# Calculated density and volume per atom for crystals of four elements

This table collects calculated density and volume per atom for 12 crystals of four elements. The calculations used PBEsol and were carried out in VASP 6.6.1.

```
crystal     structure  density (g/cm³)  volume per atom (Å³)
Sc2GaB3N6          Cm              3.8                 10.06
BaCuSnS4         I4mm              4.6                 23.10
Al4In3As6N        R3m              4.7                 23.23
LiV2InO6       P4/mmm              5.1                 10.47
CdAg2SiSe4       Ama2              5.6                 25.02
BaSrTi2O6        Pmm2              5.6                 12.30
BaSrCuO3         Imm2              5.9                 15.66
Ti2CoCuSn2       P3m1              7.7                 16.41
LuYZrTa          Pmm2              9.5                 23.53
YRe2SiB          Cmcm             10.5                 15.82
AgPdPt4Sn2        R3m             15.6                 16.41
AgIrWMo          Pmm2             15.9                 15.09
```

AgIrWMo shows the highest density in the table (15.9 g/cm³). The lowest density belongs to Sc2GaB3N6 (3.8 g/cm³). No consistent trend links the density to the volume per atom across these crystals. Dividing the mean atomic mass (in u) by the volume per atom (in Å³) gives the density, and a factor of 1.6605 converts it to g/cm³. A mean density of 12.4 g/cm³ is found for the 3 crystals that contain silver. The other crystals average 6.4 g/cm³.